### Data brief: minimum optical phonon frequency and mean nearest-neighbour distance of crystals of space group P3m1 that contain nitrogen

The table lists the minimum optical phonon frequency and mean nearest-neighbour distance of 16 crystals of space group P3m1 that contain nitrogen, calculated with SevenNet-l3i5 in SevenNet. Unlike the other columns, the mean atomic mass came from the formula rather than from the calculations.

```
crystal	mean atomic mass (u)	min. optical phonon at Γ (cm⁻¹)	mean nearest-neighbour distance (Å)
TiV4CN4	32	108.35	2.05
TiCr4CN4	32	97.86	2.02
Y2Sc3BN6	34	-755.68	2.23
Y2Sc3AlN6	35	85.01	2.27
Y2Sc3GaN6	39	75.25	2.29
NbVCN	42	167.75	2.13
Y2Sc3InN6	43	76.49	2.33
GaAs3N4	44	-34.78	1.96
Al2Ga4As3N3	50	34.77	2.14
TaV2MoCN3	54	57.62	2.13
NbMoN2	54	78.93	2.20
RuMoCN	56	-77.70	2.11
ZrHfCrN3	61	95.70	2.17
TaNbVN3	61	57.83	2.14
HfTiCN	63	186.56	2.22
TiTaN2	64	112.74	1.97
```

HfTiCN had the highest minimum optical phonon frequency, at 186.56 cm⁻¹, and Y2Sc3BN6 the lowest, at -755.68 cm⁻¹. The mean atomic mass and the minimum optical phonon frequency showed no evident connection across these crystals. For the 4 entries that contain yttrium, the mean minimum optical phonon frequency came to -129.73 cm⁻¹. For the others it came to 73.80 cm⁻¹.

The phonon frequencies were listed in the table, with imaginary frequencies given as negative values. Any such value showed that the structure was unstable in the form computed.